## Films that contain antimony: calculated surface energy and mean nearest-neighbour distance

I calculated surface energy and mean nearest-neighbour distance for 15 films that contain antimony with SevenNet-0, using SevenNet 0.13.0. The results are collected in the table below.

| crystal | crystal structure | film | surface energy (J/m²) | mean nearest-neighbour distance (Å) |
|---|---|---|---|---|
| OsSb2(100) | Pnnm | 8.9 Å | 1.61 | 2.6023 |
| FeSb2(010) | Pnnm | 12.9 Å | 0.93 | 2.5409 |
| Mn2BiSb(11-20) | P-6m2 | 6.3 Å | 0.78 | 2.6802 |
| CrSb2(010) | Pnnm | 10.3 Å | 0.64 | 2.6555 |
| CaMg2Sb2(10-11) | P-3m1 | 10.6 Å | 0.54 | 2.8981 |
| La2Sb(100) | I4/mmm | 6.9 Å | 0.53 | 3.2950 |
| YSb(001) | rock salt | 12.2 Å | 0.53 | 3.0568 |
| La4BiSb(100) | I4mm | 7.0 Å | 0.50 | 3.3182 |
| Ga3SbAsP(11-20) | P3m1 | 6.1 Å | 0.48 | 2.4389 |
| Sr4Sb2O(100) | I4/mmm | 5.0 Å | 0.46 | 2.7854 |
| ScNi2Sb(110) | Heusler | 8.7 Å | 0.44 | 2.5765 |
| Ga4Sb3As(010) | Cm | 10.6 Å | 0.39 | 2.5750 |
| AlGaSbAs(11-20) | P3m1 | 6.3 Å | 0.38 | 2.5057 |
| In2SbP(11-20) | R3m | 8.8 Å | 0.32 | 2.6458 |
| InSb(11-20) | wurtzite | 7.0 Å | 0.29 | 2.8336 |

I find the largest mean nearest-neighbour distance for La4BiSb(100) (3.3182 Å) and the smallest for Ga3SbAsP(11-20) (2.4389 Å). No clear connection between the mean nearest-neighbour distance and the surface energy shows up in these results.